Calculated Poisson's ratio, density and minimum direct gap of crystals of space group Cmcm

Calculations with PBEsol, run in Quantum ESPRESSO, supply the Poisson's ratio, density and minimum direct gap of the 8 crystals of space group Cmcm in the table.

```
crystal  Poisson's ratio  density (g/cm³)  minimum direct gap (eV)
InBr                0.31            5.343                     0.95
CsLiO               0.40            3.442                     1.67
LaCN2F              0.33            5.090                     2.60
ScVO4               0.27            3.431                     3.03
VInO4               0.28            4.711                     3.13
VAlO4               0.24            3.640                     3.16
VGaO4               0.26            4.446                     3.22
MgSO4               0.21            2.993                     5.76
```

Of all entries, CsLiO shows the highest Poisson's ratio (0.40), while MgSO4 shows the lowest (0.21). A higher Poisson's ratio usually goes with a smaller minimum direct gap, although the trend is not strict. CsLiO and InBr run against this trend: CsLiO has the higher Poisson's ratio (0.40 against 0.31), yet its minimum direct gap is larger, 1.67 eV against 0.95 eV. The 4 crystals that contain vanadium have a mean Poisson's ratio of 0.26, the others one of 0.31. The Poisson's ratio climbs step by step as one element descends its group: VAlO4 0.24, VGaO4 0.26, VInO4 0.28.